For 12 films that contain gallium, the density of states near the Fermi level and mean nearest-neighbour distance were calculated with PBE in the unnamed plane-wave code and are given below.

| crystal | crystal structure | film | DOS within 0.2 eV of the Fermi level (states/eV per atom) | mean nearest-neighbour distance (Å) |
|---|---|---|---|---|
| Ti2AlGa(110) | Pmmm | 11.6 Å | 1.1 | 2.78 |
| GaIn5Pt3(100) | I-4m2 | 9.1 Å | 0.5 | 2.70 |
| SrAl2GaSi(11-20) | P-3m1 | 4.2 Å | 0.8 | 2.66 |
| GaPt(001) | P2_13 | 9.9 Å | 0.4 | 2.57 |
| AlGa3Pt2(001) | – | 8 Å, Al at the surface | 0.3 | 2.57 |
| Li2Ga4PtRh(10-10) | R-3m | 5.0 Å | 0.4 | 2.57 |
| Ga2Fe3Pt3(111) | – | 8 Å, Pt at the surface | 0.7 | 2.56 |
| LaGa2Ni(100) | Cmmm | 4.3 Å | 1.1 | 2.53 |
| GaFe3(111) | – | 8 Å, Fe at the surface | 0.9 | 2.52 |
| Al2GaNi3(11-20) | – | 8 Å, Ga at the surface | 0.6 | 2.46 |
| Li4GaNi5(110) | P4/m | 13.2 Å | 0.6 | 2.44 |
| Ga2Fe3Co5(110) | – | 10 Å, Ga at the surface | 0.5 | 2.42 |

The mean density of states near the Fermi level is 0.5 states/eV per atom for the 5 crystals that contain platinum and 0.8 states/eV per atom for all others. In this set, knowing the density of states near the Fermi level gives no useful indication of the mean nearest-neighbour distance.